## Crystals of space group P1: computed band gap and density

The table lists band gap and density for 9 crystals of space group P1, calculated at the PBEsol level with the unnamed plane-wave code.

| crystal | band gap (eV) | density (g/cm³) |
|---|---|---|
| Zn2HgTe3 | 0.22 | 7.39 |
| AlCd2AgTe4 | 0.20 | 5.62 |
| Ba3SrMo4O16 | 3.95 | 4.97 |
| Si6GeSnC4 | 0.00 | 4.18 |
| Co2Ni2SiGe3 | 0.00 | 7.95 |
| PtSn3P2 | 0.00 | 7.52 |
| Al2GaInSbN3 | 0.00 | 5.40 |
| TaNbTe5Se3 | 0.00 | 7.30 |
| Mg3ZnIn6Cd6 | 0.00 | 7.10 |

The densities span 4.18 g/cm³ (Si6GeSnC4) to 7.95 g/cm³ (Co2Ni2SiGe3). In this set, densities and band gaps vary without any clear connection.

Band gaps calculated with PBEsol are usually smaller than measured ones.